# Crystals of space group Cmc2_1 that contain nitrogen: computed density, lattice parameter b and lattice parameter a

We calculated the density, lattice parameter b and lattice parameter a of 6 crystals of space group Cmc2_1 that contain nitrogen. The method was PBE, and the program was ABINIT. The results are in the table. No calculation was needed for the mean atomic mass. The formula fixed it.

<table>
<tr><th>crystal</th><th>density (g/cm³)</th><th>b (Å)</th><th>a (Å)</th><th>mean atomic mass (u)</th></tr>
<tr><td>Si2N2O</td><td>2.73</td><td>5.5503</td><td>8.96</td><td>20.0</td></tr>
<tr><td>Al3P2N</td><td>2.61</td><td>6.2462</td><td>10.94</td><td>26.2</td></tr>
<tr><td>Ti2N2O</td><td>2.78</td><td>6.0555</td><td>10.08</td><td>27.9</td></tr>
<tr><td>Ge2N2O</td><td>4.43</td><td>5.8324</td><td>9.41</td><td>37.9</td></tr>
<tr><td>AlIn2N3</td><td>5.90</td><td>5.9276</td><td>10.30</td><td>49.8</td></tr>
<tr><td>Hf2N2O</td><td>6.55</td><td>6.3924</td><td>10.91</td><td>80.2</td></tr>
</table>

- Of all the crystals, Hf2N2O reached the largest lattice parameter b: 6.3924 Å. Si2N2O had the smallest lattice parameter b: 5.5503 Å.
- Lattice parameter b and lattice parameter a tended to rise together. A larger lattice parameter b usually came with a larger lattice parameter a.
- Ti2N2O went against this. Its lattice parameter b was larger than that of AlIn2N3 (6.0555 Å against 5.9276 Å). Yet its lattice parameter a was smaller: 10.08 Å against 10.30 Å.

Volumes from PBE are usually slightly above measured ones, which makes densities slightly low.